The table below lists the substitution energy, change in volume per atom and distance to the site's neighbours of 8 point defects in crystals that contain zinc, all calculated with SevenNet-l3i5 in SevenNet.

| crystal | crystal structure | defect | substitution energy (eV) | change in volume (%) | mean distance to neighbours (Å) |
|---|---|---|---|---|---|
| MgZnO2 | Pm | Sb-doped, cell of 24 atoms | 4.9 | 4.4 | 2.2515 |
| Mg2ZnCdO4 | P3m1 | P-doped, cell of 32 atoms | 3.4 | 2.9 | 2.3251 |
| ZnCdSe2 | R3m | Au-doped, cell of 28 atoms | 1.8 | -0.9 | 2.5975 |
| ZnCu2SiSe4 | I-4 | Au-doped, cell of 32 atoms | 1.6 | 0.8 | 2.5817 |
| Mg3ZnO4 | P2_1/m | F-doped, cell of 32 atoms | 0.9 | 2.0 | 2.2681 |
| ZnS | wurtzite | Na-doped, cell of 36 atoms | 0.5 | 2.1 | 2.6139 |
| LaZnPO | P4/nmm | Al-doped, −2.4% biaxial strain in the (001) plane, cell of 32 atoms | -0.1 | 0.1 | 2.6339 |
| Li2Zn2AsP | R3m | S-doped, +1.2% biaxial strain in the (0001) plane, cell of 24 atoms | -0.6 | 0.4 | 2.6102 |

When we compare the substitution energy with the distance to the site's neighbours, we see that a higher substitution energy usually comes with a smaller distance to the site's neighbours. This does not hold for Au-doped ZnCdSe2 and F-doped Mg3ZnO4, though: the substitution energy of Au-doped ZnCdSe2 is higher (1.8 eV compared with 0.9 eV), yet its distance to the site's neighbours is larger than that of F-doped Mg3ZnO4 (2.5975 Å compared with 2.2681 Å). Looking at the distance to the site's neighbours, the two ends are Al-doped LaZnPO (2.6339 Å) and Sb-doped MgZnO2 (2.2515 Å). We split the table into the 3 crystals that contain magnesium and the others. The mean distance to the site's neighbours is 2.2816 Å for the first group and 2.6074 Å for the second.